For 10 single layers we calculated the density of states near the Fermi level, energy above the bulk, work function and mean nearest-neighbour distance with rev-vdW-DF2 in CP2K 2026.2. The values are set out in the following table.

```
crystal    DOS within 0.2 eV of the Fermi level (states/eV per atom)  energy above the bulk (J/m²)  work function (eV)  mean nearest-neighbour distance (Å)
TiSnS4                                                           0.2                         0.395                6.43                                 2.48
ZrSnSe2S2                                                        0.2                         0.334                6.30                                 2.64
Nb3MoS8                                                          0.5                         0.456                6.23                                 2.46
TaSnS4                                                           0.4                         0.380                5.99                                 2.50
TaNbSe2S2                                                        0.7                         0.400                5.94                                 2.51
Ta2PdS6                                                          0.1                         0.444                5.63                                 2.41
HfTaSe4                                                          0.4                         0.405                4.91                                 2.63
PtTe                                                             0.6                         0.646                4.65                                 2.65
WAsBr                                                            0.3                         0.656                4.51                                 2.62
ReW2MoS8                                                         0.5                         0.504                4.03                                 2.41
```

The work function ranges from 4.03 eV for ReW2MoS8 to 6.43 eV for TiSnS4. There is a general tendency for the work function to be smaller where the energy above the bulk is higher. Compare Nb3MoS8 with TaNbSe2S2: energy above the bulk 0.456 J/m² against 0.400 J/m², work function 6.23 eV against 5.94 eV. Here the higher energy above the bulk comes with a larger work function, contrary to the tendency. Averaged over the 3 crystals that contain tin, the work function is 6.24 eV. For the others the mean is 5.13 eV.